### Density of states near the Fermi level and Fermi velocity of crystals of space group P4/mmm: calculated values

The values in the table are the density of states near the Fermi level and Fermi velocity of 19 crystals of space group P4/mmm, each calculated with TPSS in VASP 6.6.1. The structures used here had first been relaxed with PBEsol.

```
crystal  DOS within 0.2 eV of the Fermi level (states/eV per atom)  mean Fermi velocity (×10⁵ m/s)
InCuPt2                                                       0.26                            6.28
InCuAg2                                                       0.28                           11.66
Al2CuRu                                                       0.29                            6.71
Mg2AgPt                                                       0.33                            8.01
TaNbN2                                                        0.39                            8.81
Ga2InCu                                                       0.41                           12.10
InCuPb2                                                       0.41                            9.81
HfNbN2                                                        0.42                            8.56
V2CrFe                                                        0.53                            2.64
CoW                                                           0.57                            5.46
FeNi                                                          0.61                            4.87
Sc2ZnPb                                                       0.63                            3.18
Nb2CrFe                                                       0.64                            3.15
Ti2RuMo                                                       0.74                            5.20
Nb2CuRu                                                       0.77                            3.34
TiRh2W                                                        0.87                            3.94
Ti2CuRu                                                       0.95                            2.71
NiAg                                                          1.09                            3.15
Fe2CoNi                                                       1.13                            2.45
```

- The highest density of states near the Fermi level belonged to Fe2CoNi (1.13 states/eV per atom), the lowest to InCuPt2 (0.26 states/eV per atom).
- Where the Fermi velocity was higher, the density of states near the Fermi level was usually lower.
- One exception was TiRh2W compared with V2CrFe. Its Fermi velocity was higher, at 3.94 ×10⁵ m/s versus 2.64 ×10⁵ m/s, but its density of states near the Fermi level, at 0.87 states/eV per atom, was higher than the 0.53 states/eV per atom of V2CrFe.